Calculated linear thermal expansion coefficient at 300 K, Grüneisen parameter and volume per atom of crystals that contain phosphorus

This table covers 8 crystals that contain phosphorus. For each crystal it gives the linear thermal expansion coefficient at 300 K, Grüneisen parameter and volume per atom. The values come from calculations with PET-OMAD-S, run in UPET.

<table>
<tr><th>crystal</th><th>structure</th><th>linear thermal expansion at 300 K (×10⁻⁶/K)</th><th>Grüneisen parameter at 300 K</th><th>volume per atom (Å³)</th></tr>
<tr><td>AlInSbP</td><td>P3m1</td><td>5.02</td><td>0.62</td><td>26.8</td></tr>
<tr><td>La2PS</td><td>P4/mmm</td><td>14.16</td><td>2.13</td><td>25.8</td></tr>
<tr><td>Ca2PCl</td><td>R-3m</td><td>22.64</td><td>1.58</td><td>24.5</td></tr>
<tr><td>ZnSnP2</td><td>I-42d</td><td>4.87</td><td>0.61</td><td>22.3</td></tr>
<tr><td>GaAlP2</td><td>R3m</td><td>4.74</td><td>0.61</td><td>20.3</td></tr>
<tr><td>Y2AsPO8</td><td>I-4m2</td><td>4.73</td><td>0.80</td><td>12.6</td></tr>
<tr><td>AlBPN</td><td>P3m1</td><td>3.39</td><td>0.73</td><td>11.4</td></tr>
<tr><td>B3P2N</td><td>Imm2</td><td>3.08</td><td>0.78</td><td>9.5</td></tr>
</table>

Among these crystals, the volume per atom is largest for AlInSbP (26.8 Å³). It is smallest for B3P2N (9.5 Å³). Where the volume per atom is larger, the linear thermal expansion coefficient at 300 K is usually larger too. AlInSbP and Ca2PCl go against this tendency. The volume per atom of AlInSbP is larger, at 26.8 Å³ against 24.5 Å³. Yet its linear thermal expansion coefficient at 300 K is smaller, at 5.02 ×10⁻⁶/K against 22.64 ×10⁻⁶/K.